For 10 carbon interstitials, the table gives the defect formation energy, maximum shift of a host atom and density of states near the Fermi level as calculated with PBEsol in VASP 6.6.1.

| crystal | crystal structure | defect | defect formation energy (eV) | max. shift of a host atom (Å) | DOS within 0.4 eV of the Fermi level (states/eV per atom) |
|---|---|---|---|---|---|
| ZrHf4N5 | R-3m | C interstitial, cell of 31 atoms | 4.620 | 1.3 | 0.3 |
| PtSnTe4 | P2/m | C interstitial, cell of 25 atoms | 3.805 | 1.1 | 0.4 |
| Zr5CN4 | R-3m | C interstitial, cell of 31 atoms | 4.347 | 0.6 | 0.3 |
| TiCrC2 | R-3m | C interstitial, cell of 29 atoms | 3.288 | 0.5 | 0.6 |
| HfTi3Be4Si4 | P2/m | C interstitial, cell of 25 atoms | 1.554 | 0.4 | 0.3 |
| Nb6C5N | P-31m | C interstitial, cell of 37 atoms | 3.668 | 0.3 | 0.4 |
| TaSi2 | P6_422 | C interstitial, cell of 28 atoms | 3.546 | 0.3 | 0.3 |
| ZrTiH4 | C2/m | C interstitial, cell of 25 atoms | 1.612 | 0.1 | 0.4 |
| Re2C | P6_3/mmc | C interstitial, cell of 25 atoms | 3.281 | 0.1 | 0.3 |
| TaNbCN | P3m1 | C interstitial, cell of 37 atoms | 0.627 | 0.1 | 0.4 |

In most cases, where the maximum shift of a host atom is larger, the defect formation energy is higher too. Compare the C interstitial in TiCrC2 and the C interstitial in Nb6C5N: the first has the larger maximum shift of a host atom, 0.5 Å against 0.3 Å, but its defect formation energy is lower, 3.288 eV against 3.668 eV.